## Crystals that contain silicon: calculated Debye temperature, Poisson's ratio and Young's modulus

For 8 crystals that contain silicon, the Debye temperature, Poisson's ratio and Young's modulus were calculated with PET-OMAD-S. The program used was UPET. The table below shows the results.

| crystal | elastic Debye temperature (K) | Poisson's ratio | Young's modulus (GPa) |
|---|---|---|---|
| V2WMoSi8 (Cmm2) | 671.8 | 0.19 | 356 |
| V6SiAs (Pm-3) | 537.5 | 0.28 | 245 |
| Ti4Al3Si (Cmmm) | 532.0 | 0.27 | 164 |
| Zr3HfSi8 (Cm) | 521.6 | 0.21 | 225 |
| Ru4Si3C (R3) | 472.0 | 0.32 | 238 |
| BaNaSi4 (P2/m) | 368.1 | 0.22 | 81 |
| Mg2SiSnAs4 (I-4) | 266.4 | 0.32 | 59 |
| Cd2SiSnAs4 (Ama2) | 236.4 | 0.32 | 62 |

Of all crystals in the table, V2WMoSi8 has the highest Young's modulus and Mg2SiSnAs4 the lowest. Crystals with a higher Young's modulus mostly have a higher Debye temperature as well. This is a tendency, not a strict rule. Ru4Si3C and Ti4Al3Si do not follow this tendency. Ru4Si3C has the higher Young's modulus (238 GPa against 164 GPa), but its Debye temperature is lower (472.0 K against 532.0 K).